### Density of states near the Fermi level, maximum atomic spin moment and degree of spin polarisation near the Fermi level of crystals that contain molybdenum from calculation

In what follows, 6 crystals that contain molybdenum are compared by their density of states near the Fermi level, maximum atomic spin moment and degree of spin polarisation near the Fermi level, all calculated with vdW-DF-C09 in SIESTA.

```
crystal,structure,DOS within 0.2 eV of the Fermi level (states/eV per atom),max. spin moment of an atom (μB),degree of spin polarisation (%)
NbMoO5,Amm2,0.342,0.250,1.39
VMoO5,Amm2,0.399,0.369,56.35
FeMoSbP,Pm,0.820,0.778,23.77
FeMoPbP,Pm,0.540,1.043,22.97
FeMoBiP,Pm,0.888,1.060,8.46
CoMo3,P4/mmm,1.237,1.176,16.59
```

At the top of the range in degree of spin polarisation near the Fermi level stands VMoO5 with 56.35 %, while NbMoO5, with 1.39 %, sits at the bottom. Within this set, knowing the maximum atomic spin moment gives no clear indication of the degree of spin polarisation near the Fermi level.